## Sheets that contain molybdenum: work function and mean nearest-neighbour distance

The table below gives calculated work function and mean nearest-neighbour distance for 9 sheets that contain molybdenum, obtained with optB88-vdW as implemented in CP2K.

| crystal | form | work function (eV) | mean nearest-neighbour distance (Å) |
|---|---|---|---|
| NbMoO4 | single layer | 7.81 | 2.0547 |
| Nb3MoO8 | single layer | 7.73 | 2.0696 |
| NbMo3O8 | single layer | 7.71 | 2.0484 |
| NbMoS4 | single layer | 6.23 | 2.4413 |
| NbMoSe4 | single layer | 5.63 | 2.5799 |
| NbMoTe4 | single layer | 5.09 | 2.8098 |
| ReMoS4 | 2 layers | 4.65 | 2.4065 |
| WMoTe2Se2 | single layer | 4.58 | 2.6518 |
| ReMoTe4 | single layer | 4.50 | 2.7362 |

- Of the crystals listed, ReMoTe4 has the smallest work function (4.50 eV) and NbMoO4 the largest (7.81 eV).
- As a rule, though not without exception, a larger work function is accompanied by a smaller mean nearest-neighbour distance in this set.
- The trend does not hold for NbMoSe4 and ReMoS4. Although NbMoSe4 has the larger work function of the two (5.63 eV versus 4.65 eV), its mean nearest-neighbour distance of 2.5799 Å is larger than that of ReMoS4 (2.4065 Å).
- The same holds for NbMoTe4 compared with WMoTe2Se2: although the work function of NbMoTe4 (5.09 eV) is larger than that of WMoTe2Se2 (4.58 eV), the mean nearest-neighbour distance of NbMoTe4 is larger, at 2.8098 Å against 2.6518 Å.
- Splitting the table, the 3 crystals that contain oxygen average 7.75 eV in work function, and the remainder 5.11 eV.